### Density and volume per atom of crystals of three elements

Table of density and volume per atom, calculated with PBE in VASP, covering 10 crystals of three elements. The column of mean atomic mass was worked out from the formulae, not calculated.

```
crystal	structure	density (g/cm³)	volume per atom (Å³)	mean atomic mass (u)
Hf3WSi2	I4/mmm	8.53	25.16	129.2
NdAg3Sb2	P6/mmm	3.91	50.39	118.6
NaScTe2	P4/mmm	4.85	27.68	80.8
AlGa5As6	P31m	4.82	23.68	68.8
ScHBr2	P4/mmm	3.12	27.37	51.4
Mg2CdO3	P-3m1	5.30	10.91	34.8
NbSiN3	P6_3/mmc	4.84	11.18	32.6
KMg6Zn	Amm2	2.04	25.45	31.3
Mg3Si2N	P4/mmm	2.72	14.57	23.8
Li2BeS2	P3m1	1.76	16.40	17.4
```

Range of density: from 1.76 g/cm³ for Li2BeS2 up to 8.53 g/cm³ for Hf3WSi2. Most crystals with a higher density have a higher mean atomic mass too, but the trend is not strict.

Mg2CdO3 goes against this: its density is higher than that of NdAg3Sb2 (5.30 g/cm³ against 3.91 g/cm³), yet its mean atomic mass of 34.8 u is lower than the 118.6 u of NdAg3Sb2. Why NdAg3Sb2 is less dense than Mg2CdO3 despite its heavier atoms: each atom takes up more space (50.39 Å³ against 10.91 Å³). Since density is mass over volume per atom, that accounts for it. Matching density does not mean matching mean atomic mass here. NaScTe2 (4.85 g/cm³) has a mean atomic mass of 80.8 u, NbSiN3 (4.84 g/cm³) one of 32.6 u.